## Crystals with the Heusler structure that contain silver: lattice parameter a and density

The table lists lattice parameter a and density for 9 crystals with the Heusler structure that contain silver, calculated at the EAM level with LAMMPS. The column of mean atomic mass follows directly from each formula.

| crystal | a (Å) | density (g/cm³) | mean atomic mass (u) |
|---|---|---|---|
| CuAgPt2 | 6.129 | 16.198 | 140.4 |
| CuAgAu2 | 6.329 | 14.814 | 141.3 |
| AgAuPd2 | 6.351 | 13.424 | 129.4 |
| TaCo2Ag | 6.082 | 12.004 | 101.7 |
| CuAgPd2 | 6.198 | 10.719 | 96.1 |
| CoAg2Pb | 6.699 | 10.647 | 120.5 |
| CoCuAg2 | 6.144 | 9.685 | 84.6 |
| AlCoAg2 | 6.322 | 7.931 | 75.4 |
| TiCu2Ag | 6.202 | 7.875 | 70.7 |

No clear trend links the lattice parameter a to the mean atomic mass for these crystals. For CuAgAu2 and AlCoAg2, the lattice parameters a are close (6.329 Å, 6.322 Å), the mean atomic masses distinctly apart (141.3 u, 75.4 u). Crystals that contain copper (5 in total) average 6.200 Å in lattice parameter a, the others 6.364 Å. Extremes of lattice parameter a: CoAg2Pb at 6.699 Å and TaCo2Ag at 6.082 Å.